Computed maximum shift of a host atom and maximum gap near the Fermi level of silver vacancies in crystals that contain sulfur

Here 7 silver vacancies in crystals that contain sulfur appear with their maximum shift of a host atom and maximum gap near the Fermi level, each computed with PBEsol using the unnamed code.

| crystal | crystal structure | defect | max. shift of a host atom (Å) | max. gap near the Fermi level (eV) |
|---|---|---|---|---|
| AgHgAsS3 | Cc | Ag vacancy, cell of 35 atoms | 0.572 | 0.90 |
| Ag10SbPS8 | Cm | Ag vacancy (site 3 of 6), cell of 39 atoms | 0.803 | 0.82 |
| Ga2Ag2Te3S | C2 | Ag vacancy, cell of 31 atoms | 0.285 | 0.59 |
| ScZrAgS4 | Imma | Ag vacancy, cell of 27 atoms | 0.091 | 0.57 |
| InAgS2 | Fdd2 | Ag vacancy, −1% biaxial strain in the (110) plane, cell of 31 atoms | 0.192 | 0.52 |
| In2CuAgS4 | P-4m2 | Ag vacancy, cell of 31 atoms | 0.166 | 0.32 |
| CrAgS2 | R3m | Ag vacancy, −2% biaxial strain in the (0001) plane, cell of 27 atoms | 0.243 | 0.32 |

A larger maximum shift of a host atom tends to go with a larger maximum gap near the Fermi level. The Ag vacancy in CrAgS2 and the Ag vacancy in ScZrAgS4 go against this tendency: the Ag vacancy in CrAgS2 has the larger maximum shift of a host atom (0.243 Å against 0.091 Å), yet its maximum gap near the Fermi level is smaller (0.32 eV against 0.57 eV).